## The elastic constant C33 and bulk modulus of crystals of three elements

Below are the elastic constant C33 and bulk modulus of 11 crystals of three elements. All values come from calculations with MACE-MPA-0 in MACE.

```
crystal            C33 (GPa)  bulk modulus (GPa)
NiCuRu (I4mm)          254.9               193.0
GdPtSn2 (P4/mmm)       107.2                81.8
LaNdO3 (P3m1)          134.9               117.3
Al2SbAs (P-4m2)         88.2                60.3
Y4P2Se3 (P-6m2)        102.0                55.1
InAgO (P4/mmm)         143.6                82.7
CoNiGe4 (R-3m)         179.4               124.0
Ta3NbRu4 (I4/mmm)      370.6               211.5
MgAl2N2 (R-3m)         388.9               156.9
TaNbGe2 (R-3m)         174.8               144.9
B5As2P3 (R3m)          344.2               168.5
```

Of the crystals in the table, Ta3NbRu4 has the highest bulk modulus (211.5 GPa) and Y4P2Se3 has the lowest bulk modulus (55.1 GPa). The elastic constant C33 mostly follows the bulk modulus: crystals with a higher bulk modulus generally show a higher elastic constant C33. An exception can be seen in NiCuRu and MgAl2N2. With a bulk modulus of 193.0 GPa against 156.9 GPa, NiCuRu has the higher bulk modulus, and still its elastic constant C33 is lower: 254.9 GPa against 388.9 GPa for MgAl2N2.